### Crystals that contain sulfur: effective hole mass, band gap and effective electron mass

The effective hole mass, band gap and effective electron mass given here for 13 crystals that contain sulfur came from PBE calculations run in GPAW with local orbitals. The structures used here had first been relaxed with r2SCAN. The mean atomic mass was worked out from the formula and was not part of the computed results.

\begin{tabular}{lrrrrr}
\hline
crystal & structure & mean atomic mass (u) & hole mass (mₑ) & band gap (eV) & electron mass (mₑ) \\
\hline
Zr2Si2SO7 & Cm & 31.89 & 1.582 & 2.655 & 1.753 \\
Rb2LiVS4 & Fddd & 44.63 & 2.086 & 1.587 & 1.726 \\
Mg2ZnCd2Se2S3 & Cm & 59.29 & 0.704 & 1.527 & 0.167 \\
Cd3Pb3SeS5 & P3m1 & 99.84 & 1.290 & 0.578 & 0.793 \\
Mg4ZnSe2S3 & Imm2 & 41.67 & 0.787 & 2.451 & 0.211 \\
ZnCd4Se2S3 & Imm2 & 76.91 & 0.278 & 0.760 & 0.100 \\
Zn3Cd3SeS5 & P3m1 & 64.39 & 0.318 & 1.223 & 0.134 \\
Hf2Si2SO7 & Cm & 46.43 & 1.511 & 3.271 & 1.561 \\
Mg3Zn2Cd5Se4S6 & P1 & 63.70 & 0.671 & 1.296 & 0.152 \\
Cs2LiVS4 & Fddd & 56.49 & 2.274 & 1.583 & 1.697 \\
Mg7Zn2CdSe4S6 & P1 & 46.08 & 0.758 & 2.117 & 0.201 \\
Mg3Cd3SeS5 & P3m1 & 54.12 & 0.509 & 1.609 & 0.196 \\
K2LiVS4 & Fddd & 33.04 & 2.059 & 1.539 & 1.721 \\
\hline
\end{tabular}

Where the band gap was larger, the mean atomic mass was mostly lower. An example that did not follow was Hf2Si2SO7 against K2LiVS4. The band gap was 3.271 eV for Hf2Si2SO7 and 1.539 eV for K2LiVS4, yet the mean atomic mass of Hf2Si2SO7 (46.43 u) was higher than that of K2LiVS4 (33.04 u). The largest band gap in the table belonged to Hf2Si2SO7 (3.271 eV), the smallest to Cd3Pb3SeS5 (0.578 eV). The 7 crystals that contain cadmium averaged 1.301 eV in band gap, while all other crystals averaged 2.181 eV. The band gap did not change in one direction along the series K2LiVS4 1.539 eV, Rb2LiVS4 1.587 eV, Cs2LiVS4 1.583 eV, although only one element moved down its group.

PBE usually underestimates band gaps compared with measurement, and the values here were calculated with it.